**Calculated Poisson's ratio and density of crystals that contain indium**

For this report I calculated the Poisson's ratio and density of 9 crystals that contain indium, using MACE-MPA-0 in MACE, and the results are gathered in the table below.

| crystal | structure | Poisson's ratio | density (g/cm³) |
|---|---|---|---|
| In3Ni2Au | Cmmm | 0.31 | 9.4 |
| Cr3InN | Pm-3m | 0.27 | 7.8 |
| InPbS2 | P4/mmm | 0.33 | 6.4 |
| ScIn3O6 | R32 | 0.32 | 6.2 |
| Ti3InN4 | Pm-3m | 0.28 | 6.2 |
| ScGa3In2N6 | Cm | 0.29 | 5.8 |
| YAl2Ga4InN8 | Cm | 0.29 | 5.3 |
| In6As5P | Cm | 0.33 | 5.2 |
| AlGa2InS6 | Cm | 0.30 | 3.8 |

No clear trend links the density to the Poisson's ratio in this set of results. The 4 crystals that contain nitrogen have a mean Poisson's ratio of 0.28, whereas the others have a mean of 0.32.